Calculated net spin moment per atom and band gap of crystals that contain sulfur

For 8 crystals that contain sulfur, the net spin moment per atom and band gap were calculated with PBEsol using VASP 6.6.1, and the results are collected in the following table.

```
crystal            net moment per atom (μB)  band gap (eV)
Mg2MnS3 (I-4m2)                       0.000          1.865
CaMnSeS (Cm)                          0.000          0.530
KFeS2 (C2/c)                          0.000          0.339
Zr2HfTiS8 (Pmm2)                      0.023          0.000
CuH2SO5 (P-1)                         0.111          0.556
MnReS4 (P2/m)                         0.141          0.000
Na2Mn2CS (P4mm)                       0.335          0.000
La2MnNiS6 (Fm-3m)                     0.342          0.000
```

In these crystals, a larger net spin moment per atom generally goes along with a smaller band gap. A counterexample is provided by CuH2SO5, whose net spin moment per atom of 0.111 μB is larger than the 0.000 μB of KFeS2, while its band gap of 0.556 eV is larger than that of KFeS2, which is 0.339 eV.